**Minimum optical phonon frequency, elastic constant C44 and elastic constant C11 of crystals of space group P4/nmm**

This entry lists 11 crystals of space group P4/nmm together with their minimum optical phonon frequency, elastic constant C44 and elastic constant C11, which I obtained from MACE-MPA-0 calculations in MACE. Unlike the other columns, the mean atomic mass needs no calculation, since the formula fixes it.

| crystal | min. optical phonon at Γ (cm⁻¹) | mean atomic mass (u) | C44 (GPa) | C11 (GPa) |
|---|---|---|---|---|
| TiVC | 191.0 | 36.94 | 130.2 | 438.85 |
| NbVC | 157.2 | 51.95 | 122.7 | 472.28 |
| VMnP | 116.9 | 45.62 | 91.8 | 195.76 |
| TaSiP | 88.4 | 80.00 | 89.8 | 253.73 |
| CrFeAs | 110.2 | 60.92 | 65.0 | 184.93 |
| LaCoPS | 84.6 | 65.22 | 64.1 | 157.99 |
| Zn3SiO5 | -145.1 | 33.80 | 55.4 | 215.61 |
| CaTa2Pb2 | 38.3 | 163.28 | 42.1 | 62.32 |
| GdAuSb2 | 46.7 | 149.44 | 39.4 | 107.76 |
| TaRuGe | 73.2 | 118.22 | 13.0 | 132.25 |
| PdMoGe | 68.8 | 91.67 | 9.6 | 138.59 |

In this set the elastic constant C44 is lowest for PdMoGe (9.6 GPa) and highest for TiVC (130.2 GPa). Where the elastic constant C44 is higher, the elastic constant C11 tends to be higher too, with some exceptions.

An exception I find is CaTa2Pb2, whose elastic constant C44 (42.1 GPa) is higher than that of PdMoGe (9.6 GPa) while its elastic constant C11 (62.32 GPa) is lower than that of PdMoGe (138.59 GPa). I get a mean elastic constant C44 of 114.9 GPa for the 3 crystals that contain vanadium and 47.3 GPa for the remaining ones. I list imaginary phonon frequencies as negative numbers in the table. Where one appears, the structure is not stable in the form given here.